For 16 crystals of space group P-3m1, the mean nearest-neighbour distance, bulk modulus and shear modulus were calculated with MACE-MPA-0 in MACE 0.3.16, and the results are collected below.

| crystal | mean nearest-neighbour distance (Å) | bulk modulus (GPa) | shear modulus (GPa) |
|---|---|---|---|
| Cr2Mo2CN3 | 2.09 | 388 | 171 |
| Ti2NbCN2 | 2.15 | 293 | 173 |
| HfMoN2 | 2.25 | 260 | 116 |
| HfWN2 | 2.23 | 253 | 109 |
| Co2IrSi6 | 2.32 | 180 | 48 |
| Sr3HfTi2O9 | 2.14 | 167 | 101 |
| Ba3Hf2TiO9 | 2.22 | 161 | 96 |
| Ba3ZrHf2O9 | 2.28 | 156 | 93 |
| HfCrN2 | 2.18 | 146 | 84 |
| Ti4GaSn | 2.71 | 134 | 65 |
| ScIn2Cu3O6 | 1.94 | 117 | 34 |
| Gd2SeO2 | 2.46 | 110 | 55 |
| SrPbO2 | 2.59 | 77 | 25 |
| Mg2Cd4Se3S3 | 2.75 | 63 | 28 |
| Mg3Te2S | 2.84 | 50 | 28 |
| GaIn2Sb3 | 2.97 | 47 | 18 |

Crystals with a higher bulk modulus tend to have a smaller mean nearest-neighbour distance. HfMoN2 and ScIn2Cu3O6 provide a counterexample. The bulk modulus of HfMoN2 is higher (260 GPa against 117 GPa), but the mean nearest-neighbour distance of HfMoN2 is larger (2.25 Å against 1.94 Å). The largest mean nearest-neighbour distance belongs to GaIn2Sb3 (2.97 Å) and the smallest to ScIn2Cu3O6 (1.94 Å). The series HfCrN2 2.18 Å, HfMoN2 2.25 Å, HfWN2 2.23 Å changes only one element, each time for the next one down the group, but the mean nearest-neighbour distance goes up at some steps and down at others.